**Films with (110) faces that contain molybdenum: surface energy, mean nearest-neighbour distance and work function**

The table holds calculated surface energy, mean nearest-neighbour distance and work function of 18 films with (110) faces that contain molybdenum. Method: PBEsol. Program: GPAW.

| crystal | crystal structure | film | surface energy (J/m²) | mean nearest-neighbour distance (Å) | work function (eV) |
|---|---|---|---|---|---|
| MoB4(110) | Immm | 10.1 Å | 2.291 | 1.830 | 5.1 |
| MoC(110) | zinc blende | 4.9 Å | 1.985 | 1.952 | 4.8 |
| Mo(110) | bcc | 6.6 Å | 3.249 | 2.645 | 4.8 |
| WMo(110) | CsCl type | 13.3 Å | 3.364 | 2.667 | 4.8 |
| ReMoTe2S2(110) | Imm2 | 5.0 Å | 0.632 | 2.450 | 4.8 |
| CoMoSi(110) | half-Heusler | 9.7 Å | 2.116 | 2.315 | 4.8 |
| AlRu2Mo(110) | Heusler | 6.4 Å | 2.461 | 2.559 | 4.8 |
| TaWMo(110) | I4mm | 11.2 Å | 3.269 | 2.682 | 4.7 |
| W6Mo(110) | C2/m | 8.7 Å | 3.804 | 2.615 | 4.7 |
| NbMo(110) | CsCl type | 11.3 Å | 2.865 | 2.718 | 4.5 |
| WMo2(110) | I4/mmm | 4.4 Å | 3.146 | 2.551 | 4.5 |
| MoSiGe(110) | I4mm | 9.2 Å | 2.172 | 2.554 | 4.3 |
| W3Mo2(110) | C2/m | 12.6 Å | 3.617 | 2.627 | 4.3 |
| MoSi2(110) | I4/mmm | 13.5 Å | 2.417 | 2.553 | 4.2 |
| Ta3Co2Mo(110) | Fmm2 | 4.2 Å | 3.058 | 2.468 | 4.2 |
| Mo6C5(110) | C2/m | 8.8 Å | 2.137 | 2.003 | 4.1 |
| MoN(110) | I4/mmm | 4.0 Å | 1.701 | 1.955 | 3.7 |
| TiMoN(110) | I4_1md | 7.4 Å | 2.990 | 1.976 | 3.6 |

W6Mo(110) has the highest surface energy in the table, 3.804 J/m². The lowest surface energy belongs to ReMoTe2S2(110), with 0.632 J/m². Where the surface energy is higher, the mean nearest-neighbour distance is mostly larger too.

MoB4(110) does not follow this. Its surface energy is higher than that of ReMoTe2S2(110), 2.291 J/m² against 0.632 J/m². Yet its mean nearest-neighbour distance is smaller: 1.830 Å against 2.450 Å. Of the crystals in the table, 5 contain tungsten. Mean surface energy of this group: 3.440 J/m². Mean surface energy of the others: 2.313 J/m². MoSiGe(110) and Mo6C5(110) have nearly the same surface energy, 2.172 J/m² and 2.137 J/m². Their mean nearest-neighbour distance differs clearly: 2.554 Å against 2.003 Å.